# Calculated minimum direct gap, density and volume per atom for crystals that contain barium

We ran PBEsol calculations in VASP 6.6.1 on 14 crystals that contain barium, and what you see in the table are the resulting minimum direct gap, density and volume per atom. The mean atomic mass column is just worked out from the formula of each crystal.

```
crystal	structure	minimum direct gap (eV)	density (g/cm³)	mean atomic mass (u)	volume per atom (Å³)
CsBaI3	Pnma	3.6	4.5	130	48.3
BaHfS3	I4/mcm	1.2	5.8	82	23.7
Ba2CuAg3O4	C2/m	1.7	6.9	73	17.5
BaSi2	Pnma	0.7	3.8	64	28.0
BaCaHf2O6	Pm	3.8	7.5	63	14.0
Ba3SrNb2O9	P6_3/mmc	3.4	5.6	55	16.4
Ba3CaNb2O9	P-3m1	2.9	5.9	52	14.6
BaSr2Zr3O9	P-3m1	3.5	5.7	49	14.3
Ba2SrTi3O9	Cmmm	1.9	5.8	43	12.3
BaSr2TiCrO8	R3m	1.5	4.6	42	14.8
BaCO3	C2/m	4.3	4.2	39	15.6
BaCO3	R3m	4.6	4.4	39	14.9
BaNi2P2O8	R-3	1.5	4.8	34	11.7
BaZnFeH6	F-43m	1.5	4.8	29	10.1
```

For volume per atom, the two ends are CsBaI3 at 48.3 Å³ and BaZnFeH6 at 10.1 Å³. There's a tendency here. Where the mean atomic mass is higher, the volume per atom is usually larger as well. If you compare BaCaHf2O6 with BaCO3 (C2/m), it goes against the trend. BaCaHf2O6 has the higher mean atomic mass (63 u against 39 u), and still its volume per atom (14.0 Å³) is smaller than that of BaCO3 (C2/m) (15.6 Å³). Averaged over the 10 crystals that contain oxygen, the volume per atom is 14.6 Å³, while the others come to 27.5 Å³.